For 12 crystals of 5 elements, the Debye temperature and formation energy given in the table were obtained from MACE-MPA-0 calculations performed with MACE.

```json
[
  {"crystal": "BaZrAl4Si3Ge (Pm)", "elastic Debye temperature (K)": 353, "formation energy (eV/atom)": -0.2094},
  {"crystal": "NiPdIr2SiGe3 (Pm)", "elastic Debye temperature (K)": 320, "formation energy (eV/atom)": -0.4100},
  {"crystal": "HfCd2Cu4SnS8 (Amm2)", "elastic Debye temperature (K)": 240, "formation energy (eV/atom)": -0.5891},
  {"crystal": "MgZnCd2Te3Se (P1)", "elastic Debye temperature (K)": 181, "formation energy (eV/atom)": -0.6359},
  {"crystal": "MgZnCd2SO3 (Pm)", "elastic Debye temperature (K)": 249, "formation energy (eV/atom)": -1.3497},
  {"crystal": "Ca2MgAs2H4O10 (P-1)", "elastic Debye temperature (K)": 509, "formation energy (eV/atom)": -2.0164},
  {"crystal": "Na2Ga2SiGe3O12 (P1)", "elastic Debye temperature (K)": 491, "formation energy (eV/atom)": -2.0892},
  {"crystal": "Li2Ga2SiGe3O12 (P1)", "elastic Debye temperature (K)": 441, "formation energy (eV/atom)": -2.1129},
  {"crystal": "Sr6Li2SbAsO12 (R-3)", "elastic Debye temperature (K)": 441, "formation energy (eV/atom)": -2.5087},
  {"crystal": "LaScAlBiO6 (R3)", "elastic Debye temperature (K)": 391, "formation energy (eV/atom)": -2.8108},
  {"crystal": "Lu2TaNbSi4O16 (P-4m2)", "elastic Debye temperature (K)": 581, "formation energy (eV/atom)": -3.1052},
  {"crystal": "ZrHfTiNbO8 (Pmmm)", "elastic Debye temperature (K)": 540, "formation energy (eV/atom)": -3.2132}
]
```

- The Debye temperature ranges from 181 K for MgZnCd2Te3Se to 581 K for Lu2TaNbSi4O16.
- A lower Debye temperature is mostly found in crystals whose formation energy is higher.
- This trend does not hold for every pair, however. Of Ca2MgAs2H4O10 and LaScAlBiO6, Ca2MgAs2H4O10 has the higher formation energy (−2.0164 eV/atom against −2.8108 eV/atom), yet its Debye temperature (509 K) is higher than that of LaScAlBiO6 (391 K).
- Another case of this kind is BaZrAl4Si3Ge, whose formation energy of −0.2094 eV/atom exceeds the −0.6359 eV/atom of MgZnCd2Te3Se, yet whose Debye temperature of 353 K is higher than the corresponding 181 K.